**Density, mean nearest-neighbour distance and formation energy of crystals of three elements**

For 11 crystals of three elements, the density, mean nearest-neighbour distance and formation energy were computed at the SevenNet-0 level with SevenNet. The table gives the results. Unlike the other columns, the mean atomic mass comes from the formula and not from the calculations.

```
crystal,mean atomic mass (u),density (g/cm³),mean nearest-neighbour distance (Å),formation energy (eV/atom)
BPO4 (P3_121),17.6,2.94,1.4832,-2.3110
HfSiO4 (P2_1),45.1,3.48,1.7324,-3.0682
NaIO4 (I4_1/a),35.6,3.92,1.9363,-0.7071
HfNb3O8 (C222),48.8,5.98,2.0335,-2.6912
LaGaO3 (Pnma),51.3,6.96,2.0935,-2.7155
AgBiO2 (C2/m),87.2,7.61,2.1136,-0.8258
Zr4HfO10 (I4/m),46.9,6.90,2.2125,-3.3499
MgCdO2 (P4/mmm),42.2,5.83,2.2875,-1.7586
YIn7N8 (Cmmm),62.8,7.86,2.3496,-0.0014
Hf5As5O2 (C2/m),108.3,10.18,2.3849,-1.4004
CoCu6Ag (P4/mmm),68.5,9.06,2.5406,0.1188
```

The density and the mean nearest-neighbour distance tend to move together. Where the density is higher, the mean nearest-neighbour distance is mostly larger too. An exception appears between LaGaO3 (density 6.96 g/cm³, mean nearest-neighbour distance 2.0935 Å) and MgCdO2 (density 5.83 g/cm³, mean nearest-neighbour distance 2.2875 Å). The density is higher for LaGaO3, but its mean nearest-neighbour distance is smaller. At the top of the mean nearest-neighbour distance range stands CoCu6Ag with 2.5406 Å. At the bottom stands BPO4 with 1.4832 Å.